Below are 8 crystals with the cubic perovskite structure that contain fluorine. Their effective electron mass, lattice parameter a and transverse speed of sound were calculated with PBE. The program was Quantum ESPRESSO.

| crystal | electron mass (mₑ) | a (Å) | transverse speed of sound (km/s) |
|---|---|---|---|
| KMgF3 | 0.52 | 4.050 | 3.8 |
| RbMgF3 | 0.47 | 4.129 | 3.2 |
| KNiF3 | 2.26 | 4.070 | 3.2 |
| KZnF3 | 0.44 | 4.122 | 2.9 |
| CsCaF3 | 0.46 | 4.578 | 2.6 |
| KCdF3 | 0.45 | 4.467 | 2.3 |
| CsSrF3 | 0.47 | 4.820 | 2.2 |
| CsCdF3 | 0.41 | 4.549 | 2.1 |

KMgF3 has the highest transverse speed of sound, with 3.8 km/s. CsCdF3 has the lowest, with 2.1 km/s. As a rule, a higher transverse speed of sound goes with a smaller lattice parameter a in this table. The tendency does not hold for RbMgF3 and KZnF3. The transverse speed of sound of RbMgF3 is 3.2 km/s, that of KZnF3 is 2.9 km/s. The lattice parameter a of RbMgF3 is 4.129 Å, that of KZnF3 is 4.122 Å, so it is larger for RbMgF3. Split the table into two groups. The 3 crystals that contain caesium have a mean transverse speed of sound of 2.3 km/s. The rest have a mean of 3.1 km/s.